**Crystals of space group I-4m2: formation energy, band gap, density and lattice parameter a**

The table below lists the formation energy, band gap, density and lattice parameter a of 6 crystals of space group I-4m2, calculated with SCAN in GPAW.

| crystal | formation energy (eV/atom) | band gap (eV) | density (g/cm³) | a (Å) |
|---|---|---|---|---|
| Al3As2P | -0.6505 | 1.77 | 3.3 | 3.97 |
| Zn3TeSe2 | -0.6646 | 1.51 | 5.5 | 4.10 |
| Cd3TeSe2 | -0.6161 | 0.82 | 5.7 | 4.43 |
| SiPb | 0.6026 | 0.00 | 8.2 | 5.51 |
| Mg3TeSe2 | -1.2762 | 2.64 | 3.5 | 4.33 |
| SiGe | 0.4158 | 0.00 | 5.0 | 4.96 |

Of all entries, SiPb has the largest lattice parameter a (5.51 Å), while Al3As2P has the smallest (3.97 Å). In most cases, the crystal with the larger band gap has the smaller lattice parameter a. An example that does not fit is Mg3TeSe2, whose band gap (2.64 eV) is larger than that of Al3As2P (1.77 eV), although its lattice parameter a (4.33 Å) is larger than that of Al3As2P (3.97 Å). The 3 crystals that contain selenium have a mean lattice parameter a of 4.29 Å, the others one of 4.81 Å.